## Fermi velocity and volume per atom computed for a set of crystals that contain silver

The table lists 16 crystals that contain silver with their Fermi velocity and volume per atom. We calculated these values with optB88-vdW, using VASP 6.6.1. The calculations do not produce the mean atomic mass. We obtain it from the formula of each crystal.

| crystal | mean Fermi velocity (×10⁵ m/s) | volume per atom (Å³) | mean atomic mass (u) |
|---|---|---|---|
| AgPt2 (I4/mmm) | 3.2 | 16.3 | 166.01 |
| Lu2TlAg (Heusler) | 2.9 | 23.9 | 165.55 |
| AgAu (P4/mmm) | 12.2 | 17.7 | 152.42 |
| TiIn2Ag (P3m1) | 2.7 | 21.3 | 96.34 |
| LiInAg2 (Heusler) | 12.2 | 18.2 | 84.38 |
| TiAg (I4_1/amd) | 2.7 | 17.3 | 77.87 |
| LiAg2 (P-3m1) | 11.0 | 16.7 | 74.23 |
| TiCuAg (P3m1) | 3.1 | 15.6 | 73.09 |
| AgSe2N (Imm2) | 4.7 | 20.8 | 69.95 |
| AlAg (I4_1/amd) | 10.4 | 17.0 | 67.43 |
| AlAg (CsCl type) | 9.6 | 17.0 | 67.43 |
| AlNi2Ag (F-43m) | 5.7 | 13.2 | 63.06 |
| AgB (P6_3/mmc) | 6.0 | 13.1 | 59.34 |
| LiAg (I4_1/amd) | 8.6 | 16.2 | 57.41 |
| Al2CuAg (P3m1) | 8.9 | 15.6 | 56.34 |
| AgS2N (Imm2) | 4.5 | 18.5 | 46.50 |

TiAg and AlAg (CsCl type) nearly match in volume per atom (17.3 Å³ against 17.0 Å³). In Fermi velocity they differ clearly (2.7 ×10⁵ m/s against 9.6 ×10⁵ m/s). The table gives no clear link between the volume per atom and the Fermi velocity. We separate the 3 crystals that contain titanium from the rest. Their mean Fermi velocity is 2.8 ×10⁵ m/s, against 7.7 ×10⁵ m/s for the others.